**Effective hole mass, band gap and effective electron mass across a set of crystals of space group P31m**

Using VASP at the PBE level, we computed the effective hole mass, band gap and effective electron mass of 11 crystals of space group P31m. The table collects these results. The mean atomic mass is included for comparison. It is taken from the formula and does not depend on the calculations.

```
crystal,mean atomic mass (u),hole mass (mₑ),band gap (eV),electron mass (mₑ)
Si5SnC6,27.6,0.7,2.47,0.40
AlGa5N6,38.3,0.5,2.09,0.19
AlIn3B2N6,39.8,0.4,0.77,0.15
Sc3GaIn2N6,43.2,1.5,1.50,0.20
Al3GaIn2P5N,45.8,0.3,0.65,0.18
B6Sb3As2P,50.9,0.3,0.46,0.33
Mg2Zn3CdSe3S3,57.5,0.5,1.32,0.16
ScAl2Ga3As6,63.1,0.3,0.67,0.07
Mg3Cd3Se5S,69.8,0.4,1.33,0.13
Zn6Te3Se2S,80.4,0.2,0.39,0.09
Mg3Cd3Te5S,90.0,0.3,1.27,0.12
```

The effective electron mass ranges from 0.07 mₑ for ScAl2Ga3As6 to 0.40 mₑ for Si5SnC6. In most cases, the crystal with the higher mean atomic mass has the smaller effective electron mass.

B6Sb3As2P and AlIn3B2N6 go against this. The mean atomic mass is higher for B6Sb3As2P (50.9 u) than for AlIn3B2N6 (39.8 u), whereas the effective electron mass of B6Sb3As2P, 0.33 mₑ, is larger than that of AlIn3B2N6, 0.15 mₑ. If we take only the 4 crystals that contain sulfur, we find a mean effective electron mass of 0.12 mₑ, compared with 0.22 mₑ for all others.